## Crystals that contain tantalum: bulk modulus, longitudinal speed of sound, density of states near the Fermi level and transverse speed of sound

The following table collects calculated bulk modulus, longitudinal speed of sound, density of states near the Fermi level and transverse speed of sound for 18 crystals that contain tantalum. We obtain them with r2SCAN in the unnamed plane-wave code. Some of these crystals exist only on paper, and calculations like these cannot show whether all of them can be made.

| crystal | structure | bulk modulus (GPa) | longitudinal speed of sound (km/s) | DOS within 0.2 eV of the Fermi level (states/eV per atom) | transverse speed of sound (km/s) |
|---|---|---|---|---|---|
| Ta4NbMo | C2/m | 207.07 | 4.5 | 0.99 | 2.2 |
| TaCo6W | P-6m2 | 291.89 | 6.1 | 0.88 | 3.4 |
| TaPd | R-3m | 205.56 | 4.5 | 0.85 | 2.1 |
| TaCo5 | C2/m | 206.28 | 5.3 | 0.81 | 2.8 |
| TaVW2 | P4/mmm | 254.87 | 4.7 | 0.78 | 2.1 |
| Ta4NbC5 | P-6m2 | 299.66 | 6.1 | 0.77 | 3.2 |
| TaNbMo2 | Cmmm | 228.77 | 5.3 | 0.66 | 2.5 |
| Ta2NbGe3 | P-3m1 | 158.37 | 5.0 | 0.61 | 2.7 |
| TaVWC2 | R3m | 297.88 | 6.3 | 0.59 | 3.5 |
| TaRuGe | P4/nmm | 191.08 | 4.8 | 0.58 | 2.4 |
| Ta2Mo3 | R-3m | 247.24 | 5.4 | 0.44 | 2.8 |
| TaCuW2 | P4mm | 250.96 | 4.9 | 0.39 | 2.5 |
| TiTa3Al2C2 | P3m1 | 193.74 | 6.1 | 0.32 | 3.7 |
| TaC | zinc blende | 236.68 | 5.6 | 0.32 | 2.8 |
| HfTa3C4 | I4/mmm | 316.78 | 6.6 | 0.27 | 4.0 |
| TaWSi2Ge2 | P4mm | 192.11 | 6.2 | 0.22 | 3.9 |
| Ba2ZrTaO6 | Fm-3m | 177.03 | 6.4 | 0.20 | 3.6 |
| TaB | rock salt | 263.58 | 6.1 | 0.17 | 3.6 |

The 5 crystals that contain carbon have a mean transverse speed of sound of 3.4 km/s, the others a mean of 2.8 km/s. As a rule, the longitudinal speed of sound is higher where the transverse speed of sound is higher. TiTa3Al2C2 runs against this tendency: its transverse speed of sound is higher than that of TaVWC2 (3.7 km/s against 3.5 km/s), yet its longitudinal speed of sound is lower (6.1 km/s against 6.3 km/s).